Here you find calculated density and mean nearest-neighbour distance for 8 crystals that contain titanium. The method is PBE+U, and the program is SIESTA 5.4.2. The mean atomic mass does not come from the calculations. You can get it from the formula alone.

```
crystal    structure  density (g/cm³)  mean atomic mass (u)  mean nearest-neighbour distance (Å)
ZrTi3S8         Cmmm              3.2                    41                                 2.42
Ba2TiSnO6       P4mm              6.3                    54                                 2.17
Sr2ZrTiO6      Fm-3m              5.1                    41                                 2.17
CdTiO3           R3c              5.9                    42                                 2.01
TiSn3O8         P3m1              2.5                    44                                 1.90
TiO2           Fd-3m              1.7                    27                                 1.84
TiSiSn2O8       P3m1              2.4                    37                                 1.77
TiSi2SnO8       P3m1              2.2                    29                                 1.69
```

Compare the density and mean nearest-neighbour distance columns. Mostly, where the density is higher, the mean nearest-neighbour distance is larger too. Not all crystals follow it. CdTiO3 has a higher density than ZrTi3S8, 5.9 g/cm³ versus 3.2 g/cm³. Its mean nearest-neighbour distance, however, is smaller: 2.01 Å versus 2.42 Å. Of all crystals in the table, ZrTi3S8 has the largest mean nearest-neighbour distance (2.42 Å). TiSi2SnO8 has the smallest mean nearest-neighbour distance (1.69 Å).